## On the change in volume per atom, maximum atomic spin moment and distance to the site's neighbours of cadmium-doped crystals

For 9 cadmium-doped crystals we list here the change in volume per atom, maximum atomic spin moment and distance to the site's neighbours, which were obtained from calculations with r2SCAN, carried out in VASP.

```
crystal,crystal structure,defect,change in volume (%),max. spin moment of an atom (μB),mean distance to neighbours (Å)
SrLiTiH6,F-43m,"Cd-doped, cell of 36 atoms",2.91,1.0,1.962
AlN,wurtzite,"Cd-doped, cell of 72 atoms",1.37,0.2,2.166
Al4GeO8,C2/m,"Cd-doped, cell of 26 atoms",5.98,0.3,2.179
CoCO3,R-3c,"Cd-doped, cell of 40 atoms",3.15,2.7,2.263
ScN,zinc blende,"Cd-doped, cell of 32 atoms",0.79,0.1,2.274
NaNO3,R-3c,"Cd-doped, cell of 40 atoms",0.10,0.1,2.336
Y3InN4,R-3m,"Cd-doped, cell of 32 atoms",-0.43,0.1,2.483
Al3CoCuIr,P4mm,"Cd-doped, cell of 24 atoms",2.37,0.7,2.717
NbAu3Te4,P-43m,"Cd-doped, cell of 32 atoms",2.07,0.4,2.799
```

The change in volume per atom broadly follows the maximum atomic spin moment, so that crystals whose maximum atomic spin moment is larger tend to have a change in volume per atom that is larger too. The tendency does not hold everywhere. Compared with Cd-doped Al4GeO8, Cd-doped SrLiTiH6 has the larger maximum atomic spin moment (1.0 μB against 0.3 μB) but a change in volume per atom that is smaller, 2.91 % against 5.98 %. A mean change in volume per atom of 0.46 % is found for the 4 crystals that contain nitrogen, and of 3.30 % for the rest.